The table below lists mean nearest-neighbour distance and formation energy for 12 crystals of space group Amm2. All values were calculated with PET-OMat-S in UPET.

| crystal | mean nearest-neighbour distance (Å) | formation energy (eV/atom) |
|---|---|---|
| Y3Hf3CoHg2 | 2.8535 | -0.22 |
| MgZn2CdS4 | 2.4066 | -0.91 |
| Ta2Nb3CN4 | 2.2377 | -1.00 |
| TiCoSi4 | 2.4408 | -0.29 |
| PdPt5SiGe2 | 2.4999 | -0.50 |
| KB2C6 | 1.6322 | -0.08 |
| Fe2Ni4PdPt | 2.5137 | -0.11 |
| NbMnB2 | 2.0427 | -0.54 |
| Ni2AsP | 2.3379 | -0.34 |
| Au4GePbP4 | 2.3852 | -0.09 |
| GaIn3As4 | 2.5906 | -0.24 |
| TiAl4Mo | 2.6766 | -0.30 |

The formation energy of KB2C6 is the highest here, -0.08 eV/atom. The formation energy of Ta2Nb3CN4 is the lowest, -1.00 eV/atom. I see no clear relation between formation energy and mean nearest-neighbour distance in this table.